## Table of elastic constant C33, birefringence and effective electron mass for crystals that contain chlorine

Calculated values only: elastic constant C33, birefringence and effective electron mass of 6 crystals that contain chlorine, obtained with VASP at the PBE+D3(BJ) level. Mean atomic mass follows from the chemical formula alone and is given for comparison.

\begin{tabular}{lrrrr}
\hline
crystal & C33 (GPa) & birefringence, extraordinary less ordinary index & electron mass (mₑ) & mean atomic mass (u) \\
\hline
Sb2I3Cl3 (P31m) & 15.2 & -0.47 & 0.467 & 91.3 \\
BiSbI3Cl3 (P3) & 14.4 & -0.43 & 0.464 & 102.2 \\
YTeCl (P6\_3mc) & 15.8 & -0.37 & 0.567 & 84.0 \\
BiClO (P4/nmm) & 53.4 & -0.28 & 0.377 & 86.8 \\
ZnCl2 (R-3m) & 25.5 & -0.19 & 0.371 & 45.4 \\
CdCl2 (R-3m) & 22.8 & -0.16 & 0.372 & 61.1 \\
\hline
\end{tabular}

- Crystals with a higher elastic constant C33 mostly have a higher birefringence as well, though not in every case.
- Not every pair fits. BiClO has 53.4 GPa for the elastic constant C33 and CdCl2 has 22.8 GPa, but the birefringence of BiClO (-0.28) is lower than that of CdCl2 (-0.16).
- Of all entries, BiClO has the highest elastic constant C33 (53.4 GPa) and BiSbI3Cl3 the lowest (14.4 GPa).